The table lists 8 crystals that contain zinc with their band gap and mean nearest-neighbour distance. Every value comes from my r2SCAN calculations in VASP 6.6.1.

```
crystal            band gap (eV)  mean nearest-neighbour distance (Å)
TiZnF6 (R-3)                4.56                               1.8948
Ca3ZnO4 (Imm2)              2.72                               2.1686
CsZnBi (P4/nmm)             0.00                               3.1869
ZnPb2Te2Se (I4mm)           0.00                               2.8213
ZnPt3O6 (Cmmm)              0.48                               2.0165
Zn3Hg3Te5S (P3m1)           0.00                               2.6541
ZnCd7Se8 (P3m1)             1.09                               2.6178
Zn2SiO4 (Cmmm)              2.61                               1.8135
```

There is a loose tendency for crystals with a larger band gap to have a smaller mean nearest-neighbour distance. An exception I noticed is TiZnF6: its band gap of 4.56 eV is above the 2.61 eV of Zn2SiO4, but its mean nearest-neighbour distance, 1.8948 Å, is larger than the 1.8135 Å I get for Zn2SiO4.